**The maximum gap near the Fermi level and change in volume per atom of germanium-doped crystals**

This table covers 19 germanium-doped crystals. Their maximum gap near the Fermi level and change in volume per atom were obtained from calculations with r2SCAN in VASP.

\begin{tabular}{lrrrr}
\hline
crystal & crystal structure & defect & max. gap near the Fermi level (eV) & change in volume (\%) \\
\hline
La2O3 & P-3m1 & Ge-doped, cell of 30 atoms & 1.0 & 5.004 \\
ScAlO3 & R3c & Ge-doped, cell of 40 atoms & 3.8 & 2.734 \\
AlInCu2O4 & R-3m & Ge-doped, cell of 32 atoms & 0.4 & 2.570 \\
AlAgO2 & Pna2\_1 & Ge-doped, cell of 32 atoms & 1.1 & 1.837 \\
CdP2 & Pna2\_1 & Ge-doped, cell of 24 atoms & 1.2 & 1.312 \\
GaInCu2O4 & P-3m1 & Ge-doped, cell of 32 atoms & 0.3 & 1.171 \\
GaAlAs2 & R3m & Ge-doped, cell of 28 atoms & 1.0 & 1.090 \\
BP & zinc blende & Ge-doped, cell of 32 atoms & 1.4 & 0.915 \\
In5AsP4 & R3m & Ge-doped, cell of 30 atoms & 0.5 & 0.765 \\
In4AsP3 & I-42m & Ge-doped, cell of 32 atoms & 0.4 & 0.735 \\
SiC & wurtzite & Ge-doped, cell of 48 atoms & 2.7 & 0.614 \\
Al3As2P & I-4m2 & Ge-doped, cell of 30 atoms & 1.7 & 0.476 \\
GaInAsP & R3m & Ge-doped, cell of 32 atoms & 0.4 & 0.258 \\
ScGa2InO6 & R3 & Ge-doped, cell of 40 atoms & 3.0 & -0.236 \\
In2AsP & R3m & Ge-doped, cell of 28 atoms & 0.4 & -0.436 \\
AlIn2SbP2 & I-4m2 & Ge-doped, cell of 30 atoms & 0.5 & -0.446 \\
CdTe & wurtzite & Ge-doped, cell of 36 atoms & 0.9 & -1.195 \\
Al4GaSb5 & Imm2 & Ge-doped, cell of 30 atoms & 1.3 & -1.472 \\
Na3SbO4 & P-43n & Ge-doped, cell of 32 atoms & 2.9 & -1.475 \\
\hline
\end{tabular}

In these crystals, the maximum gap near the Fermi level and the change in volume per atom do not appear to be related in any clear way. The change in volume per atom is largest for Ge-doped La2O3, with 5.004 %, and smallest for Ge-doped Na3SbO4, with −1.475 %. The 3 crystals that contain antimony have a mean change in volume per atom of −1.131 %. For the others, the mean is 1.101 %.